Computed change in volume per atom and distance to the site's neighbours of point defects in crystals that contain antimony

Here we gather the calculated change in volume per atom and distance to the site's neighbours of 9 point defects in crystals that contain antimony. Every value was obtained with PET-OMat-S using UPET.

```
crystal	crystal structure	defect	change in volume (%)	mean distance to neighbours (Å)
GaIn2Sb3	P3m1	Cd-doped, cell of 24 atoms	-0.492	2.81
Sb	R-3m	Fe-doped, cell of 32 atoms	-3.448	2.81
Al2SbAs	P-4m2	25% Hg	3.587	2.78
Ga3In2Sb5	R3m	Mg-doped, cell of 30 atoms	-0.694	2.78
AlBSb2	R3m	Hg-doped, cell of 28 atoms	0.208	2.73
GaInSb2	P3m1	S-doped, cell of 36 atoms	-0.751	2.67
AlGa2InSb4	Pmm2	Si-doped, cell of 32 atoms	0.031	2.66
B3SbAs2	P3m1	Te-doped, cell of 24 atoms	2.447	2.29
Mg2InSbN4	Pmn2_1	Ge-doped, cell of 32 atoms	-1.559	1.91
```

In this table, the change in volume per atom and the distance to the site's neighbours show no clear relation to each other.